# Table of mean nearest-neighbour distance and surface energy for films with (001) faces

This table gathers calculated mean nearest-neighbour distance and surface energy for 9 films with (001) faces. The calculations were done in VASP 6.6.1 with LDA.

```
crystal       crystal structure    film  mean nearest-neighbour distance (Å)  surface energy (J/m²)
Sn(001)                     fcc   9.5 Å                               3.2142                  0.474
Ag(001)                     fcc   8.0 Å                               2.8018                  1.284
Al5Cu(001)                 P2/m  20.0 Å                               2.6476                  0.933
CdS(001)              rock salt   8.1 Å                               2.6355                  0.495
NiGe(001)                  Pnma   8.5 Å                               2.3131                  1.787
Ni2SiGe(001)               P2_1  13.7 Å                               2.2929                  1.021
NiSi(001)                  Pnma  10.9 Å                               2.2434                  2.208
TiN(001)              rock salt  12.6 Å                               2.0417                  1.655
MgTi2O5(001)               Cmcm  14.8 Å                               1.8456                  1.554
```

- The mean nearest-neighbour distance spans from 1.8456 Å for MgTi2O5(001) to 3.2142 Å for Sn(001).
- Crystals with a higher surface energy mostly have a smaller mean nearest-neighbour distance.
- Not every pair fits. Ag(001) has a surface energy of 1.284 J/m² and CdS(001) one of 0.495 J/m², so the surface energy of Ag(001) is higher, but the mean nearest-neighbour distance of Ag(001) is larger: 2.8018 Å, compared with 2.6355 Å for CdS(001).